We calculated the densities of states near the Fermi level of 9 crystals of space group Immm with PBEsol, using CP2K 2026.2, and collect the values below. Structures used here come from earlier relaxations with PBE. The mean atomic mass is not a result of the calculations. It follows directly from the formula.

| crystal | DOS within 0.2 eV of the Fermi level (states/eV per atom) | mean atomic mass (u) |
|---|---|---|
| Zr2TiC3 | 0.156 | 44.4 |
| Mn2WB4 | 0.310 | 48.1 |
| Ti2TaC3 | 0.270 | 52.1 |
| Zr2NbN3 | 0.348 | 52.9 |
| GaIn2S3 | 0.320 | 65.9 |
| TiTaSi2 | 0.482 | 71.2 |
| TiTa2C3 | 0.306 | 74.3 |
| ZrHf4N5 | 0.294 | 87.5 |
| Hf2TaC3 | 0.222 | 95.7 |

Sorting the crystals by mean atomic mass gives no recognizable pattern in the density of states near the Fermi level.